The outward shift of the neighbours and maximum shift of a host atom of 9 point defects in crystals that contain zinc are shown below. They were computed with VASP 6.6.1 at the r2SCAN level.

```
crystal    crystal structure                                      defect  mean outward shift of neighbours (Å)  max. shift of a host atom (Å)
Zn2CdTe3                P3m1                Cd vacancy, cell of 23 atoms                                 -0.25                           0.28
ZnAl4CdO8              F-43m                Al vacancy, cell of 27 atoms                                  0.22                           0.29
ZnCd3Se4               P-43m         Cd-on-Zn antisite, cell of 32 atoms                                  0.17                           0.17
YZn3P3              P6_3/mmc                 Y vacancy, cell of 41 atoms                                  0.04                           0.53
ZnCd2SeS2              I-4m2                Se vacancy, cell of 29 atoms                                 -0.50                           0.51
MgZnCd2S4               P3m1                Zn vacancy, cell of 31 atoms                                  0.16                           0.28
MgZn3O4                 Amm2  Zn vacancy (site 2 of 2), cell of 31 atoms                                  0.21                           0.22
NaZnAs                P4/nmm                Zn vacancy, cell of 23 atoms                                  0.01                           0.15
Zn4Te3Se                Amm2         Te-on-Se antisite, cell of 32 atoms                                  0.13                           0.15
```

These crystals show no clear trend in the outward shift of the neighbours with the maximum shift of a host atom.